For 10 films that contain mercury, we calculated the surface energy and mean nearest-neighbour distance with SevenNet-l3i5 in SevenNet, and the results are listed in the table.

```
crystal           crystal structure    film  surface energy (J/m²)  mean nearest-neighbour distance (Å)
ZnHg2Se2S(010)                   Cm   6.3 Å                   0.22                                2.456
Zn4HgTeSe4(100)                Imm2   8.4 Å                   0.26                                2.486
CdHgS2(11-20)                  P3m1   6.3 Å                   0.24                                2.512
CdHgTeS(11-20)                 P3m1   8.7 Å                   0.06                                2.569
HgZnTe2(11-20)                 P3m1   4.5 Å                   0.07                                2.654
MgHgTeSe(11-20)                 R3m   6.7 Å                   0.22                                2.657
Zn2CdHg3Te6(010)                 Cm  20.1 Å                   0.09                                2.744
ZnCdHgTe3(010)                 Imm2   6.7 Å                   0.17                                2.746
MgHg2Te3(100)                 I-4m2   9.2 Å                   0.14                                2.795
BaSrHgAs2(11-20)               P3m1   4.6 Å                   0.31                                2.854
```

If we sort the table by mean nearest-neighbour distance, BaSrHgAs2(11-20) comes out on top with 2.854 Å and ZnHg2Se2S(010) at the bottom with 2.456 Å. In this table there is no clear relation between surface energy and mean nearest-neighbour distance.